These are calculated values, not measured ones: outward shift of the neighbours and density of states near the Fermi level for 15 point defects in crystals that contain tungsten, computed with r2SCAN using the unnamed code.

\begin{tabular}{lrrrr}
\hline
crystal & crystal structure & defect & mean outward shift of neighbours (Å) & DOS within 0.4 eV of the Fermi level (states/eV per atom) \\
\hline
Nb2W3 & Fmmm & W vacancy (14-fold site), cell of 34 atoms & -0.03 & 0.620 \\
WN & wurtzite & W vacancy, cell of 35 atoms & 0.07 & 0.538 \\
WMo & Imma & W vacancy, cell of 35 atoms & -0.01 & 0.505 \\
NbWMo & P3m1 & W-on-Nb antisite, cell of 27 atoms & -0.02 & 0.444 \\
W3Mo5N8 & Cm & N vacancy (site 5 of 6), cell of 31 atoms & 0.02 & 0.375 \\
W2MoSi5Ge & Cm & Si vacancy (next to 1 Ge, 1 Mo, 4 Si and 4 W), cell of 26 atoms & 0.00 & 0.349 \\
TiIr2WO8 & Immm & Ir vacancy, cell of 23 atoms & 0.17 & 0.346 \\
SrW4O12 & Im-3m & W vacancy, cell of 33 atoms & 0.12 & 0.333 \\
Ti2NbWO8 & Pm & O vacancy (site 4 of 8), cell of 23 atoms & 0.02 & 0.322 \\
HfNbW2O8 & P2/m & O vacancy (next to 2 Nb and 1 W), cell of 23 atoms & -0.36 & 0.302 \\
WMoSi2Ge2 & Cmmm & Ge vacancy, cell of 35 atoms & -0.06 & 0.294 \\
Nb2WSi3C6 & P3m1 & C vacancy (site 5 of 6), cell of 47 atoms & -0.25 & 0.291 \\
TaWO4 & P-42\_1m & W vacancy, cell of 23 atoms & 0.19 & 0.290 \\
TaWN2 & P-6m2 & W vacancy, cell of 35 atoms & 0.06 & 0.176 \\
W3MoSi8 & Cmmm & W vacancy (site 1 of 2), cell of 35 atoms & -0.04 & 0.106 \\
\hline
\end{tabular}

Of all entries, the W vacancy in Nb2W3 has the highest density of states near the Fermi level (0.620 states/eV per atom), while the density of states near the Fermi level of the W vacancy in W3MoSi8 is lowest (0.106 states/eV per atom). For this set, knowing the outward shift of the neighbours tells you little about the density of states near the Fermi level. The mean density of states near the Fermi level is 0.260 states/eV per atom among the 4 crystals that contain silicon and 0.386 states/eV per atom among the others.